Calculated quantities: maximum shift of a host atom, defect formation energy and outward shift of the neighbours. Set: 8 point defects in crystals that contain antimony. Method: PBEsol. Program: GPAW.

<table>
<tr><th>crystal</th><th>crystal structure</th><th>defect</th><th>max. shift of a host atom (Å)</th><th>defect formation energy (eV)</th><th>mean outward shift of neighbours (Å)</th></tr>
<tr><td>AlGaSbAs</td><td>R3m</td><td>Ga-on-As antisite, cell of 28 atoms</td><td>0.1</td><td>1.8</td><td>-0.01</td></tr>
<tr><td>BiSbSe3</td><td>–</td><td>Bi-on-Se antisite (next to 3 Bi), sheet, cell of 35 atoms</td><td>0.1</td><td>1.5</td><td>-0.05</td></tr>
<tr><td>Ga6SbAs5</td><td>Cm</td><td>Sb-on-As antisite (site 3 of 5), cell of 24 atoms</td><td>0.1</td><td>0.5</td><td>0.10</td></tr>
<tr><td>Al2In4SbAs5</td><td>Cm</td><td>Sb-on-As antisite (site 4 of 5), cell of 36 atoms</td><td>0.1</td><td>0.5</td><td>0.13</td></tr>
<tr><td>Ga2SbAs</td><td>P-4m2</td><td>Ga-on-Sb antisite, +2.4% biaxial strain in the (001) plane, cell of 32 atoms</td><td>0.2</td><td>1.5</td><td>-0.14</td></tr>
<tr><td>B12BiSb2As3P6</td><td>Pm</td><td>B vacancy (site 7 of 9), cell of 23 atoms</td><td>0.2</td><td>0.7</td><td>-0.04</td></tr>
<tr><td>SnSb2Te2S2</td><td>–</td><td>Sb vacancy (next to 3 S and 3 Te), sheet, cell of 27 atoms</td><td>0.3</td><td>1.0</td><td>0.00</td></tr>
<tr><td>Ga3Sb2As</td><td>P3m1</td><td>Ga vacancy (next to 4 Sb), cell of 23 atoms</td><td>0.4</td><td>2.0</td><td>-0.37</td></tr>
</table>

On the whole, defect formation energy decreases as outward shift of the neighbours increases. Entries with a larger outward shift of the neighbours mostly show a lower defect formation energy. The Ga-on-As antisite in AlGaSbAs and the Bi-on-Se antisite in BiSbSe3 deviate from this tendency. The Ga-on-As antisite in AlGaSbAs has the larger outward shift of the neighbours of the two (-0.01 Å against -0.05 Å), yet its defect formation energy is higher than that of the Bi-on-Se antisite in BiSbSe3 (1.8 eV against 1.5 eV). Of the crystals in the table, 4 contain gallium. Their mean defect formation energy is 1.4 eV, compared with 0.9 eV for the others. The defects are neutral. Their energies refer to atoms exchanged with the pure elements.